Computed longitudinal speed of sound, Young's modulus, transverse speed of sound and volume per atom of crystals with the zinc-blende structure

Listed are 13 crystals with the zinc-blende structure with their longitudinal speed of sound, Young's modulus, transverse speed of sound and volume per atom, as calculated in CP2K 2026.2 with PBE+D3.

| crystal | longitudinal speed of sound (km/s) | Young's modulus (GPa) | transverse speed of sound (km/s) | volume per atom (Å³) |
|---|---|---|---|---|
| CdTe | 3.163 | 34.4 | 1.5 | 35.01 |
| GaBi | 3.135 | 54.4 | 1.7 | 32.93 |
| InAs | 3.962 | 64.0 | 2.1 | 29.12 |
| CdSe | 3.535 | 38.2 | 1.6 | 28.83 |
| InP | 4.708 | 78.7 | 2.6 | 26.17 |
| CdS | 4.167 | 45.7 | 1.9 | 25.36 |
| LiBr | 3.187 | 17.1 | 1.4 | 24.17 |
| GaAs | 4.801 | 100.8 | 2.8 | 23.50 |
| AlAs | 5.840 | 102.8 | 3.3 | 23.17 |
| InN | 5.389 | 135.6 | 2.8 | 16.06 |
| BAs | 7.633 | 288.7 | 5.0 | 13.78 |
| GeC | 8.091 | 354.0 | 5.1 | 12.17 |
| SiC | 12.203 | 450.9 | 7.8 | 10.36 |

Of the crystals listed, CdTe had the largest volume per atom, 35.01 Å³, and SiC the smallest volume per atom, 10.36 Å³. In most pairs of crystals, the one with the larger volume per atom had the lower longitudinal speed of sound. The comparison of InAs with LiBr ran the other way. With 29.12 Å³ against 24.17 Å³, InAs had the larger volume per atom, yet its longitudinal speed of sound of 3.962 km/s was higher than the 3.187 km/s of LiBr. The series InN 16.06 Å³, InP 26.17 Å³, InAs 29.12 Å³ replaced one element by the next in its group, and each step raised the volume per atom. A mean volume per atom of 29.73 Å³ was found for the 3 crystals that contain cadmium, and of 21.14 Å³ for the others.